Listed below are the formation energy, minimum optical phonon frequency and maximum zone-centre phonon frequency without LO shift of 13 crystals that contain tellurium, each of them calculated at the r2SCAN+rVV10 level with the unnamed plane-wave code.

| crystal | formation energy (eV/atom) | min. optical phonon at Γ (cm⁻¹) | max. phonon at Γ, no LO shift (cm⁻¹) |
|---|---|---|---|
| WTe2 (R3m) | -0.078 | 125 | 244.3 |
| PtTe2 (CdI2 type) | -0.426 | 107 | 169.9 |
| Ti3Te5Se (R3) | -0.912 | 89 | 274.6 |
| W3Te5O (Cm) | -0.307 | 57 | 502.3 |
| CdPbTe2 (R-3m) | -0.442 | 49 | 117.4 |
| Zn2TeSe (P3m1) | -0.642 | 46 | 214.3 |
| Sn3TeSeS (P3m1) | -0.392 | 33 | 195.9 |
| GeBi2Te4 (R3m) | -0.183 | 32 | 177.7 |
| NbMoTe4 (P-6m2) | -0.409 | 23 | 278.9 |
| ZrWTe2S2 (P-6m2) | -0.721 | 22 | 408.4 |
| SnTe (Pnma) | -0.270 | 21 | 148.5 |
| Mo4Te3Se3S2 (P3m1) | -0.616 | 16 | 419.9 |
| MoSnTe4 (P-6m2) | -0.072 | 12 | 281.9 |

Within this set, MoSnTe4 has the highest formation energy, at -0.072 eV/atom, whereas Ti3Te5Se has the lowest formation energy, at -0.912 eV/atom. For the crystals considered here, knowing the minimum optical phonon frequency says little about the formation energy, as no consistent relation between them can be seen. For the 4 crystals that contain selenium, the formation energy averages -0.641 eV/atom, whereas for the remaining crystals it averages -0.323 eV/atom.